# Values of work function and density of states near the Fermi level calculated for films with (001) faces

Calculations with rSCAN, carried out in GPAW, provided the work function and density of states near the Fermi level of the 11 films with (001) faces given in the table. Structural relaxation was carried out with PBEsol before the calculations reported here.

\begin{tabular}{lrrrr}
\hline
crystal & crystal structure & film & work function (eV) & DOS within 0.2 eV of the Fermi level (states/eV per atom) \\
\hline
FeCo3(001) & – & 8 Å, Fe at the surface & 5.306 & 0.767 \\
Au(001) & fcc & 6.1 Å & 5.210 & 0.281 \\
MnCo3(001) & – & 8 Å, Mn at the surface & 5.031 & 0.997 \\
Co3Cu(001) & – & 8 Å, Cu at the surface & 4.987 & 0.868 \\
IrGe(001) & – & 9 Å, Ge at the surface & 4.694 & 0.414 \\
TiSi2(001) & Cmcm & 8.9 Å & 4.641 & 0.314 \\
Al2Ru2Ge(001) & – & 14 Å, Ge at the surface & 4.614 & 0.236 \\
MoGe2(001) & I4/mmm & 16.4 Å & 4.554 & 0.372 \\
TiRu2WGe2(001) & – & 12 Å, W at the surface & 4.226 & 0.745 \\
ZrC(001) & rock salt & 14.0 Å & 4.124 & 0.151 \\
YSc2(001) & – & 8 Å, Sc at the surface & 2.892 & 2.465 \\
\hline
\end{tabular}

With 2.465 states/eV per atom, YSc2(001) has the highest density of states near the Fermi level of all crystals in the table, whereas the density of states near the Fermi level of ZrC(001) is lowest, at 0.151 states/eV per atom. No clear relation between the density of states near the Fermi level and the work function is apparent in this table.